We calculated the density, formation energy and volume per atom of 9 crystals of two elements. The method was revPBE, and the program was SIESTA. The results are in the table. The mean atomic mass was not a result of the calculations. It followed from the formula.

| crystal | mean atomic mass (u) | density (g/cm³) | formation energy (eV/atom) | volume per atom (Å³) |
|---|---|---|---|---|
| ZrOs (CsCl type) | 140.7 | 13.07 | -0.563 | 17.88 |
| ZrPt (CsCl type) | 143.2 | 12.53 | -0.933 | 18.97 |
| TcO2 (P2_1/c) | 43.0 | 6.57 | -1.350 | 10.95 |
| GaN (wurtzite) | 41.9 | 5.74 | -0.471 | 12.10 |
| Mg2Zn (P-6m2) | 38.0 | 3.15 | 0.005 | 20.05 |
| NbP (WC type) | 61.9 | 6.33 | -1.007 | 16.25 |
| ZrCu (Cmcm) | 77.4 | 7.17 | -0.101 | 17.92 |
| InNi2 (P6_3/mmc) | 77.4 | 8.71 | 0.032 | 14.76 |
| YCu (CsCl type) | 76.2 | 6.00 | -0.198 | 21.11 |

Mean atomic mass and density tended to rise together. A higher mean atomic mass usually came with a higher density. Compare YCu with TcO2. The mean atomic mass of YCu was 76.2 u, that of TcO2 was 43.0 u. The density came to 6.00 g/cm³ and 6.57 g/cm³. So the density of YCu was lower, against the tendency. YCu had heavier atoms than TcO2 but a lower density. The reason was space. The volume per atom was 21.11 Å³ for YCu and 10.95 Å³ for TcO2. Dividing mass by this volume put YCu behind. The highest density belonged to ZrOs. It came to 13.07 g/cm³. The lowest belonged to Mg2Zn, at 3.15 g/cm³. The mean density was 10.92 g/cm³ for the 3 crystals that contain zirconium. It was 6.08 g/cm³ for all other crystals. Measured volumes are usually slightly smaller than those from revPBE. Densities from revPBE are accordingly slightly low.